Table below has 10 films that contain vanadium. Columns: density of states near the Fermi level and work function. All values calculated with rVV10 in VASP 6.6.1. Before these runs, all structures were relaxed with PBEsol.

| crystal | crystal structure | film | DOS within 0.2 eV of the Fermi level (states/eV per atom) | work function (eV) |
|---|---|---|---|---|
| HfTiV2S4(010) | – | 12 Å, Hf at the surface | 0.67 | 3.9 |
| VP(10-10) | NiAs type | 10.7 Å | 0.90 | 4.9 |
| ZrTiV2S4(010) | – | 12 Å, Zr at the surface | 0.66 | 3.6 |
| TiVSi4(010) | Amm2 | 5.2 Å | 0.76 | 4.7 |
| VSi2(0001) | P6_422 | 6.3 Å | 1.07 | 4.3 |
| VGeSn(010) | Fdd2 | 11.2 Å | 0.90 | 4.4 |
| VB2(10-11) | – | 8 Å, V at the surface | 0.38 | 4.8 |
| TaVB4(10-11) | – | 8 Å, Ta at the surface | 0.31 | 4.6 |
| TaVP2(100) | Imm2 | 9.6 Å | 0.68 | 4.9 |
| TiVS2(010) | – | 12 Å, Ti at the surface | 0.65 | 3.4 |

No clear link between work function and density of states near the Fermi level in this table.